## Data brief: density and volume per atom of crystals of space group P-6m2 that contain carbon

Below are density and volume per atom of 14 crystals of space group P-6m2 that contain carbon. None of the values is measured. They were computed in SIESTA 5.4.2 with PBE.

| crystal | density (g/cm³) | volume per atom (Å³) |
|---|---|---|
| Ta2Nb3C5 | 10.0 | 11.66 |
| Ag6CS | 8.1 | 17.63 |
| Nb2WCN2 | 10.3 | 10.96 |
| Na6SeC | 2.0 | 23.37 |
| ZrAlWC | 8.6 | 15.18 |
| WMo6C7 | 9.6 | 10.45 |
| K2Zn2CO | 3.5 | 18.79 |
| HfNbAlC | 8.3 | 15.62 |
| NbMo2CN2 | 8.6 | 10.51 |
| Ag6SeC | 8.3 | 18.54 |
| KSrCO3F | 2.9 | 16.63 |
| Ag6TeC | 8.2 | 19.95 |
| HfAlWC | 11.2 | 14.89 |
| TaNb2C3 | 9.6 | 11.66 |

Sorting by volume per atom roughly reverses the order by density. The crystals with a larger volume per atom mostly show a lower density. The trend fails for HfAlWC and NbMo2CN2. By volume per atom, HfAlWC is ahead: 14.89 Å³ against 10.51 Å³. By density, the result is higher for HfAlWC: 11.2 g/cm³ against 8.6 g/cm³. HfAlWC has the larger volume per atom. It is still the denser of the two. Its atoms are heavier on average: 100.3 u against 54.1 u for NbMo2CN2. Density is mean atomic mass over volume per atom. The heavier atoms therefore account for the difference. K2Zn2CO and Ag6SeC have nearly the same volume per atom: 18.79 Å³ and 18.54 Å³. Their densities differ clearly: 3.5 g/cm³ and 8.3 g/cm³.